## Worked example: Debye temperature and mean nearest-neighbour distance of crystals of four elements

Here we look at 7 crystals of four elements. Their Debye temperature and mean nearest-neighbour distance, given in the table, come from calculations with PET-MAD-S 1.6 carried out in UPET 0.3.1. The mean atomic mass is fixed by the formula, so it is not among the calculated results.

```
crystal      structure  mean atomic mass (u)  elastic Debye temperature (K)  mean nearest-neighbour distance (Å)
Mg4CuAu3Sn4      P-43m                   102                            252                               2.7154
Ta2Nb2As3P          P1                   100                            400                               2.5755
Si8Ge6SnPb5         Pm                    91                            253                               2.5120
Mg7Te5SeS           Cm                    66                            216                               2.6576
Al2GaBAs4        P-42m                    54                            419                               2.2685
Y3AlCdS7          P6_3                    53                            346                               2.5037
Mg2GeSnP4          I-4                    45                            351                               2.4141
```

The Debye temperature ranges from 216 K for Mg7Te5SeS up to 419 K for Al2GaBAs4. Broadly speaking, the crystals with a larger mean nearest-neighbour distance are those with a lower Debye temperature, though the link is a tendency rather than a rule. A case that runs against it is Ta2Nb2As3P, whose mean nearest-neighbour distance of 2.5755 Å exceeds the 2.5037 Å of Y3AlCdS7, while its Debye temperature of 400 K is higher than the value for Y3AlCdS7, 346 K. The 3 crystals that contain magnesium have a mean Debye temperature of 273 K, while the others average 354 K. Although the mean nearest-neighbour distance of Si8Ge6SnPb5 (2.5120 Å) is close to that of Y3AlCdS7 (2.5037 Å), the two crystals differ clearly in Debye temperature, with 253 K and 346 K.